## Table of calculated formation energy, net spin moment per atom and volume per atom for crystals of space group P4/mbm

All values of formation energy, net spin moment per atom and volume per atom in the table refer to 10 crystals of space group P4/mbm and were computed with VASP 6.6.1 at the PBE level.

```
crystal     formation energy (eV/atom)  net moment per atom (μB)  volume per atom (Å³)
CrMo2C2                           0.20                      0.00                  10.2
Sc2Fe5CoB2                       −0.29                      0.87                  11.4
Zr2FeIr5B2                       −0.66                      0.36                  13.8
ScMn2Pt5B2                       −0.34                      0.00                  14.3
TaV2Ga2                          −0.18                      0.00                  15.1
LaIn2CoNi8                       −0.19                      0.28                  14.0
Sc3Ni5B2                         −0.51                      0.00                  12.4
LiCo2Pb6                          0.14                      0.27                  23.6
Nb2CoC2                           0.02                      0.04                  10.7
Ta2CoB2                          −0.65                      0.00                  11.2
```

No systematic connection between the net spin moment per atom and the volume per atom is apparent in these data.